The table below lists Young's modulus, formation energy, Debye temperature and bulk modulus for 18 crystals that contain carbon, all calculated with PET-OMat-S in UPET 0.3.1.

```
crystal      structure  Young's modulus (GPa)  formation energy (eV/atom)  elastic Debye temperature (K)  bulk modulus (GPa)
Si3Ge2Pb3C4         Cm                     75                      0.7055                          257.3               74.55
W3SiC4           P-43m                    126                      0.4720                          301.5              235.05
Si3GeSnC            Cm                     99                      0.3618                          376.6               82.58
SiGe4C              Cm                     86                      0.3599                          331.5               61.95
Cr3FeC4           Pmmm                    420                      0.2203                          830.7              282.68
Si5GeC4           Imm2                    301                      0.0055                          849.3              163.47
Mn3InC           Pm-3m                    150                     -0.0512                          390.9              111.55
Si5SnC6           P31m                    374                     -0.0562                          914.8              191.70
SiCN2           Pmn2_1                    396                     -0.0623                         1139.9              238.15
Mn6Ni2CN        P4/mmm                    115                     -0.1078                          375.7               92.53
Ta2CrW3C6           Cm                    511                     -0.1534                          584.2              335.82
TaW2C3           P-6m2                    545                     -0.2282                          573.6              342.75
NbW2CN2             Cm                    351                     -0.3780                          490.1              313.33
Ta5Al2C3          R-3m                    311                     -0.5818                          444.8              204.72
Ta4VC5            Immm                    442                     -0.5864                          554.4              305.55
Ta3NbC4          Pm-3m                    439                     -0.6111                          548.6              310.97
TaVCN           P4/mmm                    424                     -0.7834                          612.3              282.79
HfTi2C2N         P-3m1                    414                     -1.2057                          686.4              246.13
```

Of all the crystals listed, Si3Ge2Pb3C4 has the highest formation energy (0.7055 eV/atom) and HfTi2C2N the lowest (-1.2057 eV/atom). In most cases a higher Young's modulus goes along with a lower formation energy.

TaW2C3 and HfTi2C2N are a case where it does not hold. TaW2C3 has 545 GPa for Young's modulus and HfTi2C2N has 414 GPa, yet the formation energy of TaW2C3 is higher, at -0.2282 eV/atom against -1.2057 eV/atom. Averaged over the 7 crystals that contain silicon, the formation energy is 0.2552 eV/atom. The others average -0.4061 eV/atom. For Cr3FeC4 and HfTi2C2N the Young's modulus is almost equal (420 GPa vs. 414 GPa), whereas the formation energy is clearly different (0.2203 eV/atom vs. -1.2057 eV/atom).